The following table gives the density and mean nearest-neighbour distance of 7 crystals of three elements, as calculated in CP2K 2026.2 with optB88-vdW. No calculation was needed for the mean atomic mass, since it follows from the formula.

```
crystal  structure  mean atomic mass (u)  density (g/cm³)  mean nearest-neighbour distance (Å)
Ti2Se2C     I4/mmm                  53.1             4.45                                2.305
NbSiC2       P-4m2                  36.3             4.78                                1.976
Ga4P3N       P-43m                  48.2             4.33                                2.197
Ga4As3P      P-43m                  66.8             4.77                                2.449
Al4CuRu       Cmmm                  45.4             5.24                                2.610
CdSnSb2      I-42d                 118.7             5.35                                2.877
W2Se3S       P-3m1                 106.1             8.51                                2.519
```

Of the crystals in the table, CdSnSb2 has the largest mean nearest-neighbour distance, at 2.877 Å, and NbSiC2 has the smallest, at 1.976 Å. In most cases, a higher density goes together with a larger mean nearest-neighbour distance. Compare NbSiC2 and Ti2Se2C: the density is higher for NbSiC2 (4.78 g/cm³ as opposed to 4.45 g/cm³), yet the mean nearest-neighbour distance of NbSiC2 is smaller, at 1.976 Å against 2.305 Å. Two crystals with nearly equal density are NbSiC2 (4.78 g/cm³) and Ga4As3P (4.77 g/cm³). Their mean nearest-neighbour distance still differs clearly: 1.976 Å for NbSiC2, 2.449 Å for Ga4As3P.